Listed below are the minimum direct gaps of 7 crystals of three elements, as obtained from calculations at the B3LYP level with the unnamed plane-wave code. All structures were first relaxed using PBEsol, and the present calculations were performed on these relaxed structures. The mean atomic mass given in the table is not a calculated quantity. It follows directly from the chemical formula.

```
crystal	mean atomic mass (u)	minimum direct gap (eV)
Si3GeO8 (Cmmm)	23.74	6.2
Zn3HgS4 (P3m1)	65.62	2.3
Li2SO4 (Fddd)	15.71	8.5
ZnCdO2 (P3m1)	52.45	1.5
NbSbS4 (I-4)	57.15	1.4
YGaN2 (R-3m)	46.66	3.5
CuScO2 (P6_3/mmc)	35.12	4.1
```

Of all entries, Li2SO4 has the largest minimum direct gap and NbSbS4 the smallest minimum direct gap, at 8.5 eV and 1.4 eV respectively. In the majority of cases, the crystals of larger minimum direct gap are those of lower mean atomic mass. One departure from the trend concerns Zn3HgS4 and ZnCdO2. With 2.3 eV against 1.5 eV, Zn3HgS4 has the larger minimum direct gap, but its mean atomic mass (65.62 u) is higher than that of ZnCdO2 (52.45 u). Crystals that contain oxygen, 4 in number, show a mean minimum direct gap of 5.1 eV, while the others show 2.4 eV.